### Computed minimum direct gap, ionisation energy and electron affinity of films that contain indium

For 8 films that contain indium, the following table gives the minimum direct gap, ionisation energy and electron affinity. These values come from calculations with PBE, carried out in VASP. Before these calculations, the crystal structures had been relaxed with a different method, namely PBEsol.

| crystal | crystal structure | film | minimum direct gap (eV) | ionisation energy (eV) | electron affinity (eV) |
|---|---|---|---|---|---|
| InAs(110) | zinc blende | 12.9 Å | 0.602 | 4.83 | 4.23 |
| AlIn2As3(11-20) | P3m1 | 6.3 Å | 0.698 | 5.06 | 4.63 |
| In2O3(0001) | R-3c | 19.3 Å | 1.219 | 6.34 | 5.12 |
| InSb(110) | zinc blende | 11.5 Å | 0.634 | 4.49 | 3.90 |
| InCuSe2(11-20) | P3m1 | 6.1 Å | 0.879 | 5.02 | 4.37 |
| Ga3InAs4(010) | Cm | 10.2 Å | 1.071 | 5.01 | 3.94 |
| Sc4InN5(110) | C2/m | 12.1 Å | 0.912 | 3.90 | 2.99 |
| Al5InP6(010) | Cm | 17.6 Å | 1.580 | 5.63 | 4.48 |

In2O3(0001) stands out with an electron affinity of 5.12 eV, the largest in the table, while the electron affinity of Sc4InN5(110), at 2.99 eV, is the smallest. The table suggests that the electron affinity follows the ionisation energy in the same direction, so that a higher ionisation energy generally goes along with a larger electron affinity. Ga3InAs4(010) and InAs(110) run against this tendency. Ga3InAs4(010) has the higher ionisation energy (5.01 eV against 4.83 eV), while its electron affinity of 3.94 eV is smaller than the 4.23 eV of InAs(110).